Table of calculated density, lattice parameter a and formation energy for crystals of space group P3m1 that contain germanium

The table below lists the density, lattice parameter a and formation energy of 7 crystals of space group P3m1 that contain germanium, calculated at the PW91 level with SIESTA 5.4.2. The mean atomic mass given in the table follows from the composition alone and does not depend on the calculations.

| crystal | density (g/cm³) | a (Å) | formation energy (eV/atom) | mean atomic mass (u) |
|---|---|---|---|---|
| SiGe2Pb3 | 6.613 | 4.547 | 0.309 | 132.49 |
| Si7Ge5 | 3.505 | 3.953 | 0.042 | 46.65 |
| Ge5C7 | 5.216 | 2.969 | 0.784 | 37.27 |
| MgGeN2 | 4.118 | 3.270 | -0.500 | 31.24 |
| Li18Si3Ge5 | 2.339 | 4.450 | -0.338 | 22.01 |
| Li18Si5Ge3 | 1.996 | 4.438 | -0.310 | 18.59 |
| Li18Si7Ge | 1.643 | 4.427 | -0.283 | 15.16 |

The lattice parameter a is largest for SiGe2Pb3 (4.547 Å) and smallest for Ge5C7 (2.969 Å). In this set of crystals, knowing the density gives little indication of the lattice parameter a. For the 3 crystals that contain lithium, the mean lattice parameter a amounts to 4.438 Å, whereas the other crystals have a mean of 3.685 Å. Volumes calculated with PW91 are usually slightly larger than measured, so the resulting densities are slightly too low.